Results for crystals that contain cadmium: formation energy, mean nearest-neighbour distance and density

The formation energy, mean nearest-neighbour distance and density in this table rest on calculations with PBE in GPAW 26.7.0 and cover 11 crystals that contain cadmium.

\begin{tabular}{lrrr}
\hline
crystal & formation energy (eV/atom) & mean nearest-neighbour distance (Å) & density (g/cm³) \\
\hline
Mn2CdHg (Heusler) & 0.292 & 2.84 & 9.9 \\
BaCdPbO4 (I4mm) & -1.253 & 2.18 & 7.4 \\
CdSn2Pb3Te6 (Amm2) & -0.329 & 3.13 & 7.2 \\
CdPbS2 (P4/mmm) & -0.467 & 2.88 & 6.7 \\
Cd3Te2S (I4/mmm) & -0.319 & 2.80 & 6.6 \\
Zn3Cd3Te2C2 (Cmm2) & 0.431 & 2.31 & 6.6 \\
ZnCd3Hg2Te6 (P3m1) & -0.359 & 2.82 & 6.2 \\
Cd3HgSeS3 (Pm) & -0.529 & 2.58 & 5.5 \\
ZrCdB2O6 (R-3) & -2.474 & 1.56 & 4.7 \\
CdSeO4 (Cmcm) & -0.830 & 1.77 & 4.7 \\
Mg4CdO5 (Immm) & -2.290 & 2.12 & 4.6 \\
\hline
\end{tabular}

Mn2CdHg shows the highest density in the table, at 9.9 g/cm³, while Mg4CdO5 shows the lowest density, at 4.6 g/cm³. A higher density generally goes along with a larger mean nearest-neighbour distance in this table, although the trend is not strict. Compared with ZnCd3Hg2Te6, BaCdPbO4 has a higher density (7.4 g/cm³ against 6.2 g/cm³) and still a mean nearest-neighbour distance that is smaller (2.18 Å against 2.82 Å). Another exception appears with CdSn2Pb3Te6 and Mn2CdHg. Although Mn2CdHg has the higher density, 9.9 g/cm³ compared with 7.2 g/cm³ for CdSn2Pb3Te6, its mean nearest-neighbour distance of 2.84 Å is smaller than that of CdSn2Pb3Te6, which is 3.13 Å. The mean density is 5.3 g/cm³ for the 4 crystals that contain oxygen and 7.0 g/cm³ for all other entries.